Listed here are 8 point defects in crystals that contain antimony together with their maximum gap near the Fermi level and maximum atomic spin moment. All values were obtained from HSE06 calculations carried out in VASP 6.6.1. The geometries come from an earlier relaxation with PBE+D3(BJ).

```
crystal       crystal structure                                                defect  max. gap near the Fermi level (eV)  max. spin moment of an atom (μB)
SbSI                       Pnma                            Te-doped, cell of 24 atoms                                 1.0                             0.452
Sb2Te3                     R-3m                          Sb vacancy, cell of 34 atoms                                 0.3                             0.070
Sb4S4I3Br                    Pm                            As-doped, cell of 24 atoms                                 1.1                             0.185
Bi2Sb2Te3Se3                R3m            Sb vacancy (site 2 of 2), cell of 29 atoms                                 0.4                             0.156
SbSeI                      Pnma                                              12.5% Te                                 0.9                             0.426
BiSbTe2Se                   R3m  Sb vacancy (next to 3 Se and 3 Te), cell of 29 atoms                                 0.5                             0.082
SbI3                      P-31m                           I vacancy, cell of 23 atoms                                 0.7                             0.144
ScSb3Te4Se2                 R3m     Te-on-Sb antisite (site 2 of 3), cell of 30 atoms                                 0.4                             0.163
```

Among these crystals, Te-doped SbSI shows the largest maximum atomic spin moment (0.452 μB), while the Sb vacancy in Sb2Te3 shows the smallest (0.070 μB). In most cases, a crystal with a larger maximum atomic spin moment than another also has the larger maximum gap near the Fermi level of the two. Against this tendency, the maximum gap near the Fermi level of the Te-on-Sb antisite in ScSb3Te4Se2 is smaller than that of the I vacancy in SbI3, 0.4 eV as opposed to 0.7 eV, even though the Te-on-Sb antisite in ScSb3Te4Se2 has the larger maximum atomic spin moment of the two (0.163 μB as opposed to 0.144 μB). For the 4 crystals that contain tellurium, the mean maximum atomic spin moment comes to 0.118 μB, whereas the other crystals average 0.302 μB.